The electron affinity, ionisation energy and band gap of films that contain oxygen

Calculations with PBEsol in GPAW gave the electron affinity, ionisation energy and band gap of 11 films that contain oxygen. These values are collected in the table. The geometries were not relaxed in these runs. They had been relaxed with LDA before.

| crystal | crystal structure | film | electron affinity (eV) | ionisation energy (eV) | band gap (eV) |
|---|---|---|---|---|---|
| SrO(110) | rock salt | 9.0 Å | 1.359 | 3.1 | 1.7 |
| YBiTeO2(100) | I4mm | 3.9 Å | 2.752 | 4.5 | 1.7 |
| TiO2(001) | P4_2/mnm | 4.4 Å | 3.848 | 5.3 | 1.5 |
| Ta2O5(010) | Cmmm | 12.9 Å | 4.931 | 5.6 | 0.7 |
| ZnCdO2(11-20) | R3m | 10.0 Å | 4.970 | 5.7 | 0.7 |
| LiGaO2(11-20) | R-3m | 7.2 Å | 3.188 | 5.8 | 2.6 |
| Mg2ZnO3(10-10) | P-3m1 | 5.1 Å | 3.917 | 5.9 | 1.9 |
| Li2HfO3(100) | C2/m | 14.0 Å | 2.011 | 6.0 | 4.0 |
| Si2N2O(010) | Cmc2_1 | 5.5 Å | 3.214 | 6.1 | 2.9 |
| ZrTiO4(100) | I-4m2 | 7.7 Å | 3.932 | 6.8 | 2.9 |
| GeO2(0001) | P3_221 | 7.5 Å | 5.049 | 8.0 | 3.0 |

Crystals with a larger band gap mostly have a higher ionisation energy as well. SrO(110) is an exception. Its band gap is larger than that of Ta2O5(010), 1.7 eV against 0.7 eV. Yet its ionisation energy is lower, 3.1 eV against 5.6 eV. Another counterexample is YBiTeO2(100) compared with ZnCdO2(11-20). YBiTeO2(100) has the larger band gap (1.7 eV vs. 0.7 eV). Its ionisation energy is lower (4.5 eV vs. 5.7 eV).